# Computed maximum zone-centre phonon frequency without LO shift, mean nearest-neighbour distance and bulk modulus of crystals with the rock-salt structure that contain sulfur

We report the maximum zone-centre phonon frequency without LO shift, mean nearest-neighbour distance and bulk modulus of 9 crystals with the rock-salt structure that contain sulfur. All values were obtained from PBE calculations performed with Quantum ESPRESSO.

```
crystal	max. phonon at Γ, no LO shift (cm⁻¹)	mean nearest-neighbour distance (Å)	bulk modulus (GPa)
BaS	136.7	3.22	41.89
SrS	173.2	3.03	48.67
CaS	215.7	2.85	57.20
MnS	221.0	2.55	57.51
InS	112.8	2.84	57.55
MgS	225.7	2.61	74.09
LaS	252.1	2.94	80.09
YS	281.8	2.77	94.60
ScS	304.1	2.61	99.85
```

- Among the crystals considered, ScS has the highest bulk modulus (99.85 GPa), while BaS has the lowest (41.89 GPa).
- In general, the bulk modulus is higher where the maximum zone-centre phonon frequency without LO shift is higher, although the relation is not strict.
- A counterexample is given by SrS and InS. With a maximum zone-centre phonon frequency without LO shift of 173.2 cm⁻¹, SrS exceeds InS (112.8 cm⁻¹) in this respect, but its bulk modulus, 48.67 GPa, is lower than the 57.55 GPa found for InS.
- Descending one group of the periodic table, as in ScS 99.85 GPa, YS 94.60 GPa, LaS 80.09 GPa, the bulk modulus falls monotonically.